## Formation energy and Fermi velocity of crystals that contain tin

The table below lists the formation energy and Fermi velocity of 10 crystals that contain tin, all calculated with PBE in SIESTA 5.4.2.

<table>
<tr><th>crystal</th><th>formation energy (eV/atom)</th><th>mean Fermi velocity (×10⁵ m/s)</th></tr>
<tr><td>Al3Sn (I4/mmm)</td><td>0.176</td><td>13.2</td></tr>
<tr><td>AgAu2Sn (P-6m2)</td><td>0.085</td><td>8.2</td></tr>
<tr><td>SiSnPbC (P3m1)</td><td>0.673</td><td>7.8</td></tr>
<tr><td>Ti2ZnSn (Pmmm)</td><td>-0.238</td><td>3.1</td></tr>
<tr><td>LaAu2Sn (Heusler)</td><td>-0.707</td><td>8.6</td></tr>
<tr><td>Nb3Sn (Cu3Au type)</td><td>-0.052</td><td>2.9</td></tr>
<tr><td>SiSn (P-3m1)</td><td>0.250</td><td>4.2</td></tr>
<tr><td>TaGe2Sn (P3m1)</td><td>0.617</td><td>3.2</td></tr>
<tr><td>MgIr2Sn (Heusler)</td><td>-0.262</td><td>3.4</td></tr>
<tr><td>InPdSn (P3m1)</td><td>-0.243</td><td>8.4</td></tr>
</table>

Of all entries, SiSnPbC has the highest formation energy at 0.673 eV/atom, and LaAu2Sn has the lowest formation energy at -0.707 eV/atom. No clear pattern connects Fermi velocity with formation energy across the table.